### Point defects in crystals that contain magnesium: distance to the site's neighbours and change in volume per atom

Calculated quantities: distance to the site's neighbours and change in volume per atom. Set: 9 point defects in crystals that contain magnesium. Method: MACE-MPA-0. Program: MACE.

| crystal | crystal structure | defect | mean distance to neighbours (Å) | change in volume (%) |
|---|---|---|---|---|
| Mg4SiSnO8 | F-43m | 6.25% P | 2.13 | 5.385 |
| MgO | rock salt | 12.5% Au | 2.31 | 7.407 |
| MgO2 | Pa-3 | Sc-doped, cell of 48 atoms | 2.13 | 0.746 |
| Mg3TeSeS | Imm2 | Cl-doped, cell of 30 atoms | 2.85 | 0.521 |
| MgB2 | P6/mmm | Fe-doped, cell of 24 atoms | 2.43 | −3.181 |
| Mg4ZnO5 | C2/m | F-doped, cell of 30 atoms | 2.27 | 2.067 |
| Mg2CdSe2S | Cmc2_1 | 25% As | 2.62 | 1.963 |
| MgSnAs2 | R3m | 14.3% In | 2.66 | 0.809 |
| Mg2SiGeN4 | P2_1 | B-doped, cell of 32 atoms | 1.64 | −2.297 |

No clear relation between distance to the site's neighbours and change in volume per atom is seen in this table.